**Work function and surface energy of films that contain aluminium**

What follows is a table of 16 films that contain aluminium together with their work function and surface energy, each value calculated with r2SCAN in GPAW 26.7.0.

| crystal | crystal structure | film | work function (eV) | surface energy (J/m²) |
|---|---|---|---|---|
| Al2Ni(100) | C2/m | 19.2 Å | 4.49 | 1.1 |
| TiAl(101) | P4/mmm | 6.9 Å | 4.37 | 1.8 |
| TiNbAl6(010) | C2/m | 9.5 Å | 4.40 | 2.1 |
| SrAl4(100) | I4/mmm | 6.6 Å | 3.92 | 0.9 |
| Sc2AlIn2N5(100) | C2/m | 9.1 Å | 5.15 | 2.8 |
| AlCu3Pt4(100) | I4/mmm | 3.9 Å | 5.19 | 1.9 |
| MgAl2AgAu2(10-10) | P-3m1 | 11.6 Å | 4.72 | 1.2 |
| Ti3Al2Mo(11-20) | P-3m1 | 8.9 Å | 4.61 | 2.3 |
| TiTaAl3Co(010) | Amm2 | 3.7 Å | 3.54 | 2.0 |
| NbAl3(100) | I4/mmm | 3.8 Å | 4.21 | 2.1 |
| HfAl2(10-10) | P6_3/mmc | 13.5 Å | 3.89 | 1.8 |
| Al2Cu(111) | antifluorite | 16.5 Å | 4.44 | 1.4 |
| Al2In(11-20) | CdI2 type | 7.5 Å | 3.97 | 0.5 |
| AlCu(11-20) | WC type | 8.3 Å | 4.18 | 1.2 |
| Al2Ru(100) | I4/mmm | 12.5 Å | 4.29 | 2.7 |
| Al3CuRu(110) | I4mm | 8.8 Å | 4.47 | 1.3 |

The largest work function in this set belongs to AlCu3Pt4(100) (5.19 eV), and the smallest work function belongs to TiTaAl3Co(010) (3.54 eV). In this table, work function and surface energy show no clear relation to each other.